**Table of mean nearest-neighbour distance, Drude plasma energy and c-axis product of resistivity and mean free path: crystals that contain rhodium**

I ran r2SCAN calculations in the unnamed plane-wave code for 17 crystals that contain rhodium and collected their mean nearest-neighbour distance, Drude plasma energy and c-axis product of resistivity and mean free path in the table below.

```
crystal	mean nearest-neighbour distance (Å)	Drude plasma energy (eV)	c-axis product of resistivity and mean free path (×10⁻¹⁶ Ω m²)
Al3NiRhRu (P4mm)	2.5303	4.4	27.906
Al2RhIr (P3m1)	2.4895	6.1	24.056
Al2CuRh3 (P4/mmm)	2.5438	5.1	16.604
AgRh (P3m1)	2.6909	5.7	14.022
TiAl2Rh (P4/mmm)	2.7506	4.9	13.802
Hf2Al3Rh (R-3m)	2.7192	4.1	10.335
TaCo2Rh (P4/mmm)	2.6109	4.6	10.194
AlRhRuMo (P4mm)	2.5915	5.9	9.545
Al2CuRh (P3m1)	2.5062	6.4	9.460
TaAlRhRu (P4mm)	2.6171	5.0	9.030
AgRhIr2 (P3m1)	2.6873	7.2	8.377
Cu2AgRh (P4/mmm)	2.5934	5.9	7.997
PtRhRu2 (P4mm)	2.6563	8.2	6.816
TaRhRu2 (P4/mmm)	2.7254	7.0	6.086
PtRh (I4_1/amd)	2.7356	8.0	4.689
Pt2Rh (I4/mmm)	2.7286	8.1	3.853
PtRh (P4/mmm)	2.7359	9.1	3.211
```

- Of all entries, PtRh (P4/mmm) comes out with the highest Drude plasma energy (9.1 eV). The lowest Drude plasma energy is that of Hf2Al3Rh, at 4.1 eV.
- As a rule in this table, a larger c-axis product of resistivity and mean free path goes together with a lower Drude plasma energy.
- One pair that does not fit is Al2RhIr (c-axis product of resistivity and mean free path 24.056 ×10⁻¹⁶ Ω m², Drude plasma energy 6.1 eV) and TaCo2Rh (c-axis product of resistivity and mean free path 10.194 ×10⁻¹⁶ Ω m², Drude plasma energy 4.6 eV). The c-axis product of resistivity and mean free path of Al2RhIr is larger, and still its Drude plasma energy is higher.
- Al2CuRh3 and Hf2Al3Rh also go against the trend: Al2CuRh3 has the larger c-axis product of resistivity and mean free path (16.604 ×10⁻¹⁶ Ω m² against 10.335 ×10⁻¹⁶ Ω m²), yet its Drude plasma energy is higher, 5.1 eV against 4.1 eV for Hf2Al3Rh.
- Averaged over the 4 crystals that contain platinum, the Drude plasma energy is 8.3 eV. For the rest it is 5.6 eV.